### Table of formation energy, mean nearest-neighbour distance and band gap for crystals that contain potassium

This table covers formation energy, mean nearest-neighbour distance and band gap for 20 crystals that contain potassium. The numbers come from calculations. They were run in Quantum ESPRESSO 7.5 with PBEsol. The mean atomic mass is not a calculated result. It follows from the formula.

```
crystal,structure,formation energy (eV/atom),mean nearest-neighbour distance (Å),band gap (eV),mean atomic mass (u)
K2Au3,Immm,-0.25,2.9643,0.00,133.8
KHgSb,P6_3/mmc,-0.36,3.0966,0.00,120.5
KGaSO,Pmm2,-1.25,2.1717,0.00,39.2
KVCuN2,P-4m2,-0.36,2.1305,0.00,36.3
KLaNb2O6,P4/mmm,-2.85,2.1597,0.00,46.0
KHgBr3,cubic perovskite,-1.05,2.9778,0.00,95.9
KGaIn2,F-43m,0.02,3.2104,0.00,84.6
KScSn2O6,Amm2,-1.99,2.0931,1.19,41.7
KPbBr3,cubic perovskite,-1.29,3.1729,1.43,97.2
KLaTi2O6,I-42m,-3.13,2.0785,1.97,37.0
KSrZrNbO6,F-43m,-3.01,2.1698,2.35,40.7
KLiTa2O6,R32,-2.71,2.0715,2.57,50.4
K2SnCl6,P4/mnc,-1.53,2.6242,2.65,45.5
KLiH2S2,P-4m2,-0.65,1.8860,2.97,18.7
KLi3Nb4O12,R3,-2.60,1.9586,3.09,31.2
KBrF4,I4/mcm,-1.74,2.0582,3.19,32.5
K2ZnS2O6,R-3m,-1.64,1.8382,4.04,27.6
K4Br3Cl,Im-3m,-1.84,3.3584,4.18,53.9
KBaF3,cubic perovskite,-2.92,2.5048,4.41,46.7
K3BrCl2,I4/mmm,-1.95,3.1256,4.68,44.7
```

A larger mean nearest-neighbour distance mostly goes with a higher mean atomic mass. The link is not strict. Not every pair fits. KGaSO has the larger mean nearest-neighbour distance, 2.1717 Å compared with 2.0715 Å for KLiTa2O6. Its mean atomic mass, 39.2 u, is lower than the 50.4 u of KLiTa2O6. K4Br3Cl and K2Au3 likewise go against the tendency. The mean nearest-neighbour distance of K4Br3Cl is 3.3584 Å, and that of K2Au3 is 2.9643 Å. The larger mean nearest-neighbour distance belongs to K4Br3Cl. Even so, K4Br3Cl has the lower mean atomic mass. Its value is 53.9 u, compared with 133.8 u for K2Au3. K4Br3Cl has the largest mean nearest-neighbour distance in the table, at 3.3584 Å. K2ZnS2O6 has the smallest, at 1.8382 Å.

Band gaps from PBEsol are usually smaller than measured ones.